This table reports calculated formation energy and degree of spin polarisation near the Fermi level for 11 crystals of space group P-4m2. The calculations used PBEsol in GPAW. The mean atomic mass is not a result of the calculations but follows directly from the chemical formula.

```
crystal,formation energy (eV/atom),degree of spin polarisation (%),mean atomic mass (u)
MnAl2RePb2,0.20,32.7,118.3
Co3Pd3PtW,0.00,51.8,109.4
MnAl2ReSn2,-0.02,30.2,88.8
Mg2Co3Pt3C2,-0.06,15.1,83.5
MnAl2ReGe2,-0.11,22.3,73.4
Al2Co2CuPt,0.07,65.9,71.7
NbVCo3Cu3,0.06,30.7,63.9
MnAl2ReSi2,-0.23,8.6,58.5
MnCo4Ni3,0.00,24.6,58.3
Li2CoSe2,-0.63,28.4,46.2
Y2Ti2S3O3,-2.26,9.7,41.8
```

A higher formation energy generally goes with a higher degree of spin polarisation near the Fermi level in this set. Mg2Co3Pt3C2 and Li2CoSe2 run counter to this trend. The formation energy is −0.06 eV/atom for Mg2Co3Pt3C2 and −0.63 eV/atom for Li2CoSe2, whereas the degree of spin polarisation near the Fermi level is 15.1 % and 28.4 %, so that the degree of spin polarisation near the Fermi level of Mg2Co3Pt3C2 is lower despite its higher formation energy.